Crystals that contain tungsten compared by formation energy and minimum optical phonon frequency

For 10 crystals that contain tungsten we tabulate the formation energy and minimum optical phonon frequency. These are computed results, obtained with SevenNet-0 using SevenNet. We include the mean atomic mass for comparison, but it is derived from the formula rather than from the calculations.

```
crystal,structure,mean atomic mass (u),formation energy (eV/atom),min. optical phonon at Γ (cm⁻¹)
NbW3,P4/mmm,161,-0.14,68.17
PtWGe,P-62m,151,0.01,-116.26
CoPtW8Si2,P422,148,-0.13,59.34
WSn2,P6_422,140,0.65,-85.83
W3Sb7,Im-3m,140,0.12,30.28
HfMnW,Imma,139,-0.25,63.60
Co2NiW3,P-3m1,121,0.01,56.33
Co3W3Si2Ge,P-6,95,-0.32,69.57
TiWN,P3m1,82,-0.92,167.06
Ti2Co5NiW2,P4/mmm,82,-0.14,55.39
```

As a general trend, a crystal with a higher minimum optical phonon frequency tends to have a lower formation energy. The trend does not hold for CoPtW8Si2 and Ti2Co5NiW2. Although the minimum optical phonon frequency of CoPtW8Si2 is higher (59.34 cm⁻¹ against 55.39 cm⁻¹), its formation energy of −0.13 eV/atom is higher than the −0.14 eV/atom of Ti2Co5NiW2. The highest minimum optical phonon frequency in the table belongs to TiWN, at 167.06 cm⁻¹, and the lowest to PtWGe, at −116.26 cm⁻¹. Negative entries in the phonon table are imaginary frequencies. Where they appear, the structure is not stable as given.